# Computed densities of states near the Fermi level of crystals of space group P6_3/mmc

Calculations with WC in GPAW gave the densities of states near the Fermi level shown here. The table contains 8 crystals of space group P6_3/mmc. A prior relaxation with PBE provided the structures for these calculations. The mean atomic mass is not a result of the calculations. It follows from the formula.

| crystal | DOS within 0.2 eV of the Fermi level (states/eV per atom) | mean atomic mass (u) |
|---|---|---|
| Mg3Cd | 0.31 | 46.33 |
| MnAlNi | 0.66 | 46.87 |
| NbCo3 | 0.99 | 67.43 |
| Cu3Sn | 0.26 | 77.34 |
| InCoNi | 1.28 | 77.48 |
| InNiCu | 0.48 | 79.02 |
| InNiAg | 0.54 | 93.79 |
| HgBiO2 | 0.58 | 110.39 |

In this table, the density of states near the Fermi level does not follow the mean atomic mass in any clear way.